For 6 crystals that contain germanium, volume per atom, band gap and density were computed with r2SCAN+D3(BJ), using the unnamed code, and are collected below.

```json
[
  {"crystal": "GeSn3Se2S6", "structure": "P1", "volume per atom (Å³)": 27.34, "band gap (eV)": 2.11, "density (g/cm³)": 3.943},
  {"crystal": "GeO2", "structure": "P6_3/mmc", "volume per atom (Å³)": 20.62, "band gap (eV)": 3.80, "density (g/cm³)": 2.809},
  {"crystal": "La2MgGeO6", "structure": "R-3", "volume per atom (Å³)": 11.61, "band gap (eV)": 4.89, "density (g/cm³)": 6.736},
  {"crystal": "Ge3SnSe2S6", "structure": "P1", "volume per atom (Å³)": 25.38, "band gap (eV)": 2.34, "density (g/cm³)": 3.746},
  {"crystal": "TiNbSi3Ge", "structure": "C2", "volume per atom (Å³)": 14.44, "band gap (eV)": 0.00, "density (g/cm³)": 5.705},
  {"crystal": "ZrGeO4", "structure": "I4_1/amd", "volume per atom (Å³)": 11.71, "band gap (eV)": 5.16, "density (g/cm³)": 5.387}
]
```

Set side by side, volume per atom and density mostly run against each other, a larger volume per atom going with a lower density. Compared with GeO2, GeSn3Se2S6 has a larger volume per atom, 27.34 Å³ against 20.62 Å³, and nevertheless a higher density, 3.943 g/cm³ against 2.809 g/cm³. Density of GeSn3Se2S6 exceeds that of GeO2 even with a larger volume per atom, because its atoms weigh more on average, 65 u compared with 35 u. Mean volume per atom: 14.65 Å³ for the 3 crystals that contain oxygen, 22.39 Å³ for all others. GeSn3Se2S6 has the largest volume per atom of the set, 27.34 Å³, while the smallest volume per atom is that of La2MgGeO6, 11.61 Å³.